Table of change in volume per atom, maximum gap near the Fermi level and maximum atomic spin moment for niobium-doped crystals

This table gives the change in volume per atom, maximum gap near the Fermi level and maximum atomic spin moment for 8 niobium-doped crystals. The values come from calculations with r2SCAN+D3(BJ), done in the unnamed code.

```
crystal,crystal structure,defect,change in volume (%),max. gap near the Fermi level (eV),max. spin moment of an atom (μB)
InSe,P6_3/mmc,"Nb-doped, cell of 32 atoms",-0.578,0.565,1.30
Zr3TiO8,I-42m,"Nb-doped, cell of 48 atoms",-0.299,3.177,0.42
Zr3HfO8,P-4m2,"Nb-doped, cell of 48 atoms",-0.288,3.377,0.47
ZnTe,zinc blende,"Nb-doped, cell of 32 atoms",1.345,1.078,1.96
LiTaO3,R3c,"Nb-doped, cell of 40 atoms",1.530,2.825,0.88
SiS2,CdI2 type,"Nb-doped, cell of 27 atoms",2.451,0.887,0.51
Ge3N4,P31c,"Nb-doped, cell of 28 atoms",2.848,2.238,0.47
GeO2,rutile,"Nb-doped, cell of 24 atoms",3.814,2.059,0.53
```

- The maximum atomic spin moment is largest for Nb-doped ZnTe, with 1.96 μB. It is smallest for Nb-doped Zr3TiO8, with 0.42 μB.
- In most cases, a larger maximum gap near the Fermi level goes with a smaller maximum atomic spin moment.
- The tendency fails for Nb-doped LiTaO3 and Nb-doped SiS2. Of the two, Nb-doped LiTaO3 has the larger maximum gap near the Fermi level, with 2.825 eV against 0.887 eV. But the maximum atomic spin moment of Nb-doped LiTaO3 is larger: 0.88 μB against 0.51 μB.
- Among the crystals, 4 contain oxygen. Their mean maximum atomic spin moment is 0.57 μB, against 1.06 μB for the rest.